Results for crystals of three elements, Fermi velocity and density of states near the Fermi level

Calculated Fermi velocity and density of states near the Fermi level are given for 7 crystals of three elements. The calculations were done with PBE in VASP 6.6.1. Relaxation of the structures was done beforehand, with r2SCAN. The mean atomic mass is not a result of the calculations. It follows from the formula.

| crystal | structure | mean atomic mass (u) | mean Fermi velocity (×10⁵ m/s) | DOS within 0.2 eV of the Fermi level (states/eV per atom) |
|---|---|---|---|---|
| Ti2CuRu | P4mm | 65.1 | 2.67 | 0.96 |
| TiTaC | R3m | 80.3 | 3.56 | 0.68 |
| Cd2TeSe | R-3m | 107.8 | 4.32 | 0.32 |
| GaAgRe2 | P4/mmm | 137.5 | 4.39 | 0.88 |
| GaHgRe2 | P4/mmm | 160.7 | 4.50 | 0.93 |
| GaAuRe2 | P4/mmm | 159.8 | 4.59 | 0.77 |
| GaCuRe2 | P4/mmm | 126.4 | 4.84 | 0.72 |

At the top of the range in Fermi velocity stands GaCuRe2, with 4.84 ×10⁵ m/s. At the bottom stands Ti2CuRu, with 2.67 ×10⁵ m/s. Crystals with a higher Fermi velocity mostly have a higher mean atomic mass as well. This is a tendency, not a strict rule. Against this tendency, the mean atomic mass of GaCuRe2 (126.4 u) is lower than that of GaHgRe2 (160.7 u), although GaCuRe2 has a higher Fermi velocity (4.84 ×10⁵ m/s against 4.50 ×10⁵ m/s).